The table lists the layer spacing and effective electron mass of 11 sheets that contain tellurium, calculated with PBE+D3(BJ) in the unnamed plane-wave code.

```
crystal         form  layer spacing (Å)  electron mass (mₑ)
Bi2Te3      2 layers              10.17               0.084
BiSbTe3     2 layers              10.10               0.087
Bi3SbTe5Se  3 layers              10.09               0.107
ScSbTe3     2 layers              10.09               0.272
BiSbTe2Se   2 layers               9.88               0.086
InTe        2 layers               8.79               0.324
GaInTe2     2 layers               8.60               0.287
In4TeSe2S   2 layers               8.41               0.167
Ga2TeSe     2 layers               8.07               0.142
ZrGeTe4     2 layers               7.86               0.346
As2Te3      4 layers               7.00               0.886
```

As a rule, the layer spacing is smaller where the effective electron mass is larger. InTe runs against this tendency: its effective electron mass is larger than that of Ga2TeSe (0.324 mₑ against 0.142 mₑ), yet its layer spacing is larger (8.79 Å against 8.07 Å). The effective electron mass ranges from 0.084 mₑ for Bi2Te3 to 0.886 mₑ for As2Te3. On average, the effective electron mass is 0.091 mₑ for the 4 crystals that contain bismuth and 0.346 mₑ for the rest.